The table lists density of states near the Fermi level, substitution energy and distance to the site's neighbours for 18 tantalum-doped crystals. All values were calculated with r2SCAN in the unnamed plane-wave code.

| crystal | crystal structure | defect | DOS within 0.4 eV of the Fermi level (states/eV per atom) | substitution energy (eV) | mean distance to neighbours (Å) |
|---|---|---|---|---|---|
| TiCrN2 | R-3m | Ta-doped, cell of 28 atoms | 0.279 | 1.8 | 2.12 |
| ZrNi2Si2 | I4/mmm | Ta-doped, cell of 25 atoms | 0.570 | 1.7 | 2.95 |
| ThSc3As4 | Pm-3m | Ta-doped, cell of 32 atoms | 0.270 | 1.7 | 2.67 |
| Hf4Co7Ge6 | Im-3m | Ta-doped, cell of 34 atoms | 0.545 | 1.4 | 2.74 |
| Pa | fcc | Ta-doped, cell of 27 atoms | 1.732 | 1.0 | 3.24 |
| HfSi | Pnma | Ta-doped, cell of 32 atoms | 0.261 | 0.8 | 2.71 |
| HfTi3Si3Ge | Pm | Ta-doped, cell of 32 atoms | 0.353 | 0.7 | 2.70 |
| Ti2Rh | I4/mmm | Ta-doped, cell of 27 atoms | 0.549 | 0.4 | 2.90 |
| Ti2Cu | I4/mmm | Ta-doped, cell of 27 atoms | 0.738 | 0.4 | 2.82 |
| Ti8C5 | R-3m | Ta-doped, cell of 26 atoms | 0.435 | 0.3 | 2.13 |
| NbPt2Si3 | Pmc2_1 | Ta-doped, cell of 24 atoms | 0.285 | 0.3 | 2.73 |
| Nb4N3 | I4/mmm | Ta-doped, cell of 35 atoms | 0.374 | 0.1 | 2.18 |
| HfTi3 | P4/mmm | Ta-doped, cell of 32 atoms | 1.531 | 0.1 | 2.99 |
| NbMoN2 | Pmm2 | Ta-doped, cell of 32 atoms | 0.384 | 0.0 | 2.19 |
| Nb3Ir | Pm-3n | Ta-doped, cell of 32 atoms | 0.685 | -0.1 | 2.99 |
| Hf5NbC6 | P-3m1 | Ta-doped, cell of 48 atoms | 0.183 | -0.2 | 2.26 |
| WB2 | P6_3/mmc | Ta-doped, cell of 48 atoms | 0.251 | -1.2 | 2.36 |
| MoN | P6_3/mmc | Ta-doped, cell of 32 atoms | 0.362 | -1.9 | 2.14 |

Ta-doped Pa has the highest density of states near the Fermi level in the table, 1.732 states/eV per atom. Ta-doped Hf5NbC6 has the lowest, 0.183 states/eV per atom. Crystals with a higher density of states near the Fermi level mostly have a larger distance to the site's neighbours as well. Ta-doped Ti8C5 and Ta-doped HfSi go against this. Ta-doped Ti8C5 has the higher density of states near the Fermi level (0.435 states/eV per atom against 0.261 states/eV per atom), yet its distance to the site's neighbours is smaller: 2.13 Å against 2.71 Å. Also against the tendency: Ta-doped TiCrN2 has a higher density of states near the Fermi level than Ta-doped Hf5NbC6 (0.279 states/eV per atom and 0.183 states/eV per atom), while its distance to the site's neighbours is smaller (2.12 Å and 2.26 Å).

All defects here are neutral, and atoms are exchanged with the pure elements.